# Calculated mean nearest-neighbour distance and density of crystals of three elements

To get a feel for how such data can be read, we start from a table of 16 crystals of three elements. Their mean nearest-neighbour distance and density were calculated with PBEsol in VASP. We should keep in mind that the mean atomic mass is fixed by the formula and is therefore not a calculated result.

| crystal | structure | mean nearest-neighbour distance (Å) | mean atomic mass (u) | density (g/cm³) |
|---|---|---|---|---|
| Ta2Nb3C5 | C2/m | 2.2063 | 70.07 | 10.585 |
| Hf2Ti3N5 | R-3m | 2.1561 | 57.06 | 9.341 |
| ZnHg3Te4 | P-43m | 2.7134 | 147.19 | 7.445 |
| GaAgSe2 | P-4m2 | 2.4794 | 83.88 | 5.731 |
| W3TeO12 | Amm2 | 1.8694 | 54.44 | 6.574 |
| AlAgCl4 | P-42c | 2.2188 | 46.11 | 2.655 |
| Zn2SnO3 | I-4m2 | 2.0374 | 49.58 | 5.938 |
| Hg3SeS2 | Cm | 2.5634 | 124.14 | 7.732 |
| CrMoO6 | P4/n | 1.7071 | 30.49 | 3.893 |
| Hf2Ni3Si4 | Cmce | 2.3978 | 71.71 | 9.052 |
| Mn3Cu3Sn2 | P4mm | 2.6799 | 74.11 | 8.873 |
| GaCd3Pt2 | Pn-3m | 2.7067 | 132.85 | 10.838 |
| InTlP2 | P4/mmm | 2.6589 | 95.29 | 6.965 |
| SnPb2O6 | C2/m | 2.0987 | 69.90 | 9.039 |
| SnClF | P6_3/mmc | 2.4348 | 57.72 | 3.085 |
| Na6ZnTl2 | C2/m | 3.0052 | 68.01 | 3.926 |

As a rule of thumb for this table, a higher mean atomic mass mostly comes with a larger mean nearest-neighbour distance, even if not every pair of crystals follows it. Not every pair follows the trend, however. GaAgSe2 has a higher mean atomic mass than Na6ZnTl2, with 83.88 u compared with 68.01 u, but its mean nearest-neighbour distance of 2.4794 Å is smaller than the 3.0052 Å of Na6ZnTl2. Of all the crystals listed, Na6ZnTl2 has the largest mean nearest-neighbour distance (3.0052 Å) and CrMoO6 the smallest (1.7071 Å).